### Ionisation energy and electron affinity of single layers

Below are the ionisation energy and electron affinity of 7 single layers. Each value comes from a PBEsol+D3(BJ) calculation carried out in SIESTA 5.4.2. All structures had been relaxed with r2SCAN+D3(BJ) before the properties were calculated with a different method.

| crystal | ionisation energy (eV) | electron affinity (eV) |
|---|---|---|
| Ge3As2P | 5.411 | 3.7 |
| AlSe | 4.998 | 3.4 |
| In2SeS | 5.492 | 3.6 |
| SrSbSe2F | 4.991 | 5.0 |
| GaInS3 | 6.637 | 4.5 |
| Bi3SbTe6 | 5.239 | 4.4 |
| BiSbTe2Se | 5.182 | 4.4 |

The electron affinity does not follow the ionisation energy in any clear way here. AlSe and SrSbSe2F have nearly the same ionisation energy, 4.998 eV and 4.991 eV, but clearly different electron affinities, 3.4 eV and 5.0 eV.